**Results on volume per atom and effective electron mass for crystals of space group Cm that contain phosphorus**

The table below lists the volume per atom and effective electron mass of 18 crystals of space group Cm that contain phosphorus, as calculated with r2SCAN in the unnamed plane-wave code.

| crystal | volume per atom (Å³) | electron mass (mₑ) |
|---|---|---|
| Zn3In3As2PTe3 | 28.1 | 0.061 |
| AlIn2As2P | 25.5 | 0.080 |
| Ga2In4As3P3 | 25.1 | 0.053 |
| Al3In5As4P4 | 24.9 | 0.099 |
| AlGa3Sb2P2 | 24.4 | 0.123 |
| Ga4SbAs2P | 23.5 | 0.064 |
| Ga4In2As3P3 | 23.2 | 0.100 |
| AlGa2In3P6 | 22.9 | 0.216 |
| AlGaInAsP2 | 22.9 | 0.146 |
| In5BP6 | 22.8 | 0.103 |
| Al5Ga3As4P4 | 22.1 | 0.243 |
| Ag10P2S8ICl3 | 22.1 | 0.244 |
| Al3Ga2InP6 | 21.3 | 0.275 |
| Al4Ga2As3P2N | 19.7 | 0.149 |
| Al5BP6 | 18.9 | 0.335 |
| Ga5BP6 | 18.6 | 0.308 |
| AlGa3B2P6 | 17.2 | 0.368 |
| GaBP2 | 15.5 | 0.313 |

Among all entries, the volume per atom is largest for Zn3In3As2PTe3, with 28.1 Å³, and smallest for GaBP2, with 15.5 Å³. On the whole, effective electron mass and volume per atom move in opposite directions across the table, although individual crystals depart from this. One departure from the trend concerns Ag10P2S8ICl3 and Al4Ga2As3P2N. With an effective electron mass of 0.244 mₑ, Ag10P2S8ICl3 lies above Al4Ga2As3P2N at 0.149 mₑ, but its volume per atom, 22.1 Å³, is larger than that of Al4Ga2As3P2N, 19.7 Å³.